## Estimated Vickers hardness and longitudinal speed of sound of crystals of four elements

Listed below are 8 crystals of four elements together with their estimated Vickers hardness and longitudinal speed of sound, each obtained from a PET-OMat-S calculation in UPET 0.3.1.

```json
[
  {"crystal": "GaIn4Sb2As3 (Cm)", "estimated Vickers hardness (GPa)": 4, "longitudinal speed of sound (km/s)": 3.779},
  {"crystal": "Al2In5Sb2P5 (R3m)", "estimated Vickers hardness (GPa)": 4, "longitudinal speed of sound (km/s)": 4.527},
  {"crystal": "Al5GaSb3P3 (Cm)", "estimated Vickers hardness (GPa)": 5, "longitudinal speed of sound (km/s)": 5.255},
  {"crystal": "Al3GaB2Sb6 (P31m)", "estimated Vickers hardness (GPa)": 5, "longitudinal speed of sound (km/s)": 4.554},
  {"crystal": "Ga3BSbP3 (P3m1)", "estimated Vickers hardness (GPa)": 5, "longitudinal speed of sound (km/s)": 5.202},
  {"crystal": "Ga4In2As3P3 (P1)", "estimated Vickers hardness (GPa)": 5, "longitudinal speed of sound (km/s)": 4.794},
  {"crystal": "Si2Ge2SnC (Imm2)", "estimated Vickers hardness (GPa)": 8, "longitudinal speed of sound (km/s)": 5.783},
  {"crystal": "AlGaPN (Pm)", "estimated Vickers hardness (GPa)": 9, "longitudinal speed of sound (km/s)": 6.874}
]
```

The longitudinal speed of sound and the estimated Vickers hardness broadly rise together: entries whose longitudinal speed of sound is higher mostly have an estimated Vickers hardness that is higher too.